**Table of calculated longitudinal speed of sound, electronic permittivity, volume per atom and Poisson's ratio for crystals that contain scandium**

All values of longitudinal speed of sound, electronic permittivity, volume per atom and Poisson's ratio in the table refer to 8 crystals that contain scandium and were computed with the unnamed code at the PBE level.

```json
[
  {"crystal": "Sc4GaN5 (C2/m)", "longitudinal speed of sound (km/s)": 8.80, "electronic relative permittivity": 10.306, "volume per atom (Å³)": 11.2, "Poisson's ratio": 0.23},
  {"crystal": "Sc4InN5 (C2/m)", "longitudinal speed of sound (km/s)": 8.41, "electronic relative permittivity": 9.875, "volume per atom (Å³)": 11.8, "Poisson's ratio": 0.22},
  {"crystal": "Sc3AlInN5 (R3m)", "longitudinal speed of sound (km/s)": 8.33, "electronic relative permittivity": 8.967, "volume per atom (Å³)": 11.2, "Poisson's ratio": 0.25},
  {"crystal": "YSc3InN5 (R3m)", "longitudinal speed of sound (km/s)": 7.87, "electronic relative permittivity": 10.359, "volume per atom (Å³)": 12.4, "Poisson's ratio": 0.23},
  {"crystal": "ScAl3In2N6 (Cm)", "longitudinal speed of sound (km/s)": 7.28, "electronic relative permittivity": 5.984, "volume per atom (Å³)": 13.0, "Poisson's ratio": 0.30},
  {"crystal": "ScGa5N6 (P3m1)", "longitudinal speed of sound (km/s)": 7.06, "electronic relative permittivity": 6.242, "volume per atom (Å³)": 12.2, "Poisson's ratio": 0.29},
  {"crystal": "Y2Sc3GaN6 (R3)", "longitudinal speed of sound (km/s)": 6.67, "electronic relative permittivity": 6.903, "volume per atom (Å³)": 14.6, "Poisson's ratio": 0.33},
  {"crystal": "ScAlP2 (P3m1)", "longitudinal speed of sound (km/s)": 6.27, "electronic relative permittivity": 8.771, "volume per atom (Å³)": 23.5, "Poisson's ratio": 0.38}
]
```

- The Poisson's ratio tends to decrease as the longitudinal speed of sound increases, so that crystals whose longitudinal speed of sound is higher mostly show a lower Poisson's ratio.
- This trend does not hold for every pair, however. Of Sc4GaN5 and Sc4InN5, Sc4GaN5 has the higher longitudinal speed of sound (8.80 km/s against 8.41 km/s), yet its Poisson's ratio (0.23) is higher than that of Sc4InN5 (0.22).
- The highest longitudinal speed of sound in the table is found for Sc4GaN5, at 8.80 km/s, and the lowest for ScAlP2, at 6.27 km/s.
- For the 4 crystals that contain indium, the mean longitudinal speed of sound amounts to 7.97 km/s, whereas the other crystals have a mean of 7.20 km/s.

With PBE, volumes usually come out slightly too large, which makes the densities slightly too low.